The density and lattice parameter a of 14 crystals with the Heusler structure were calculated with CP2K 2026.2 at the PBE level and are collected in the table. Note on the columns: the mean atomic mass is taken from the formula, not calculated.

| crystal | density (g/cm³) | a (Å) | mean atomic mass (u) |
|---|---|---|---|
| LiCrRu2 | 8.72 | 5.84 | 65 |
| TiFe2Sn | 8.28 | 6.07 | 70 |
| V2AlRe | 9.34 | 6.07 | 79 |
| TaZn2Ru | 11.65 | 6.17 | 103 |
| TiV2W | 9.31 | 6.20 | 83 |
| TiAlMo2 | 7.08 | 6.30 | 67 |
| Ta2HgMo | 15.12 | 6.61 | 165 |
| LiGa2Ge | 4.91 | 6.67 | 55 |
| Ca2AuN | 6.15 | 6.80 | 73 |
| Y2ZnCu | 5.74 | 7.08 | 77 |
| Li2SnPb | 6.31 | 7.10 | 85 |
| LiIn2Ge | 5.64 | 7.14 | 77 |
| Ca2LiMg | 1.44 | 8.01 | 28 |
| Sr2CdHg | 6.01 | 8.14 | 122 |

Crystals with a larger lattice parameter a tend to have a lower density. One exception is Ta2HgMo, whose lattice parameter a of 6.61 Å is larger than the 6.07 Å of TiFe2Sn, whilst its density, 15.12 g/cm³, is higher than 8.28 g/cm³.